## Calculated effective electron mass and minimum direct gap of crystals of four elements

The table summarizes RPBE results from GPAW 26.7.0 for the effective electron mass and minimum direct gap of 15 crystals of four elements. We used crystal structures relaxed earlier with PBE. The mean atomic mass is included for reference. It follows from the formula and is not an outcome of the calculations.

```
crystal     structure  electron mass (mₑ)  mean atomic mass (u)  minimum direct gap (eV)
CsInTeSe         Fmmm                0.44                113.58                      1.7
Cs3KAg2Sb2         Pm                0.33                112.14                      1.2
Cs3KAg2As2         Pm                0.32                100.43                      1.0
LaTaPb2O6        Pmm2                0.43                 83.03                      2.3
ZrHfPb2O6        P4mm                0.33                 78.01                      2.5
ZrHfPb2O6         R3m                0.36                 78.01                      3.1
TiWBi2O8           C2                0.81                 64.80                      2.1
NaLaSeO           R3m                0.49                 64.22                      2.3
Ba3HfTi2O9       Pmm2                0.83                 55.35                      2.6
Na2TaNbO6        P4/m                0.44                 41.58                      2.3
TaNb2VO10          Pm                2.19                 41.26                      1.7
Mg2HfTiO6        Pmm2                0.50                 37.10                      3.1
Mg2SiSnO6          R3                0.38                 29.14                      3.6
Mg2ZrSiO6          R3                1.10                 26.39                      4.8
Mg4NbAlO8         I-4                4.92                 24.65                      3.7
```

The minimum direct gap spans from 1.0 eV for Cs3KAg2As2 up to 4.8 eV for Mg2ZrSiO6. In this set the minimum direct gap and the mean atomic mass pull in opposite directions: where the minimum direct gap is larger, the mean atomic mass is mostly lower. Not every crystal follows this pattern. Compare ZrHfPb2O6 (P4mm) and TaNb2VO10, whose minimum direct gap values are 2.5 eV and 1.7 eV, respectively. Although the minimum direct gap of ZrHfPb2O6 (P4mm) is larger, its mean atomic mass (78.01 u) is higher than that of TaNb2VO10 (41.26 u). Splitting the table helps here: the 4 crystals that contain magnesium average 3.8 eV in minimum direct gap, the remaining ones 2.1 eV.